Listed here are 9 sheets that contain gallium together with their minimum direct gap and mean nearest-neighbour distance, each calculated with rev-vdW-DF2 in VASP 6.6.1.

```
crystal                            form  minimum direct gap (eV)  mean nearest-neighbour distance (Å)
Ga2TeS                         2 layers                    0.288                                2.486
Ga2TeSe   turned 180°, Se over a hollow                    0.845                                2.523
GaInTeSe                   single layer                    1.381                                2.605
GaSe            turned 180°, Se over Ga                    1.434                                2.468
GaSBr                          2 layers                    1.463                                2.463
GaInSe2                    single layer                    1.523                                2.580
Ga4Se3S                        2 layers                    1.533                                2.430
GaS                 parallel, S over Ga                    2.088                                2.348
AlGaO3                     single layer                    2.220                                1.831
```

- The largest minimum direct gap in the table belongs to AlGaO3, at 2.220 eV. The smallest belongs to Ga2TeS, at 0.288 eV.
- Crystals with a larger mean nearest-neighbour distance tend to have a smaller minimum direct gap.
- Comparing GaInTeSe with Ga2TeS gives a counterexample. The mean nearest-neighbour distance is larger for GaInTeSe (2.605 Å against 2.486 Å), while the minimum direct gap is larger (1.381 eV against 0.288 eV).
- A similar mean nearest-neighbour distance does not imply a similar minimum direct gap: Ga2TeS (2.486 Å) and GaSBr (2.463 Å) have values of the minimum direct gap of 0.288 eV and 1.463 eV.
- The mean minimum direct gap is 0.838 eV among the 3 crystals that contain tellurium and 1.710 eV among those that do not.